## Calculated volume per atom and minimum direct gap for crystals of space group Fmm2

Listed are 9 crystals of space group Fmm2 with their volume per atom and minimum direct gap, as calculated with r2SCAN+rVV10 in VASP.

```
crystal	volume per atom (Å³)	minimum direct gap (eV)
BN	8.88	5.2
AlB2N3	9.99	4.2
GaB2N3	10.18	4.1
InB2N3	10.80	3.5
ScB2N3	9.86	2.5
GaN	12.98	2.1
NbTl3P2Cl2	29.14	1.3
BP	16.65	1.0
BAs	18.98	0.9
```

Where the volume per atom is larger, the minimum direct gap is mostly smaller. One exception is GaB2N3 compared with ScB2N3: its volume per atom is larger (10.18 Å³ against 9.86 Å³), but its minimum direct gap is larger (4.1 eV against 2.5 eV).